## Crystals that contain carbon: formation energy and volume per atom

The following data cover 11 crystals that contain carbon. Their formation energy and volume per atom were calculated with PBEsol, using VASP 6.6.1. The mean atomic mass is not a calculated result but follows from the formula.

```
crystal            formation energy (eV/atom)  mean atomic mass (u)  volume per atom (Å³)
TaWC2 (C2/m)                           −0.245                 97.20                 10.65
WSnC2 (P3m1)                            0.808                 81.64                 14.26
Ga2Au2C3 (R3m)                          1.098                 81.35                 13.90
Zr2BC (P-3m1)                          −0.600                 51.32                 13.47
Si8Sn3C (Cm)                            0.155                 49.40                 21.02
Ti2Mo2CN3 (P3m1)                       −0.898                 42.71                  9.82
HfTi5C3N3 (Cm)                         −1.454                 41.32                 10.01
Ti4AlGaC2 (P-3m1)                      −0.797                 39.02                 13.49
SrFeCO2 (P4/mmm)                       −0.863                 37.49                 11.44
Ti5Al2C3 (R-3m)                        −0.809                 32.93                 12.91
K2MgC2O6 (R-3m)                        −1.989                 20.23                 11.99
```

The values of volume per atom span the interval between Ti2Mo2CN3, with 9.82 Å³, and Si8Sn3C, with 21.02 Å³. On the whole, a larger volume per atom goes with a higher formation energy. The tendency does not hold for Ti5Al2C3 and TaWC2. Here the crystal with the larger volume per atom, Ti5Al2C3 (12.91 Å³ against 10.65 Å³), has the lower formation energy (−0.809 eV/atom against −0.245 eV/atom). Si8Sn3C and Ga2Au2C3 likewise break the trend. The volume per atom of Si8Sn3C is larger, at 21.02 Å³ compared with 13.90 Å³, whereas its formation energy is lower: 0.155 eV/atom against 1.098 eV/atom for Ga2Au2C3.